## Crystals of space group Cmm2, computed density of states near the Fermi level and density

Listed here are 11 crystals of space group Cmm2 together with their density of states near the Fermi level and density, each calculated with PBE in CP2K.

```
crystal     DOS within 0.2 eV of the Fermi level (states/eV per atom)  density (g/cm³)
Hf3Ge2PbC2                                                      0.611              8.5
Si5Sn2Pb                                                        0.071              4.6
Cu3AsSe2S2                                                      0.344              4.9
Mo3Ge2PbC2                                                      0.685              7.2
Zr3Ge2PbC2                                                      0.604              5.9
Ta3NbWMo3                                                       0.696             13.6
TiTaWMo                                                         1.117             12.8
Ta3Ge2PbC2                                                      0.641              9.4
Si3Ge2PbC2                                                      0.304              5.5
NiWMo2                                                          0.796             12.3
In2B2SbP3                                                       0.318              4.8
```

Of the crystals in the table, TiTaWMo has the highest density of states near the Fermi level (1.117 states/eV per atom) and Si5Sn2Pb the lowest (0.071 states/eV per atom). In most cases, a crystal with a higher density of states near the Fermi level also has a higher density. Comparing Cu3AsSe2S2 with Si3Ge2PbC2 gives a counterexample. The density of states near the Fermi level is higher for Cu3AsSe2S2 (0.344 states/eV per atom against 0.304 states/eV per atom), while the density is lower (4.9 g/cm³ against 5.5 g/cm³). Although the density of states near the Fermi level is almost identical for Mo3Ge2PbC2 and Ta3NbWMo3, at 0.685 states/eV per atom and 0.696 states/eV per atom, their density differs markedly: 7.2 g/cm³ against 13.6 g/cm³. The 3 crystals that contain tungsten have a mean density of states near the Fermi level of 0.870 states/eV per atom, the remaining ones a mean of 0.447 states/eV per atom.

PBE usually gives volumes slightly larger than measured, and so densities slightly too low. These results do not indicate whether every crystal listed can be prepared, and some are purely hypothetical.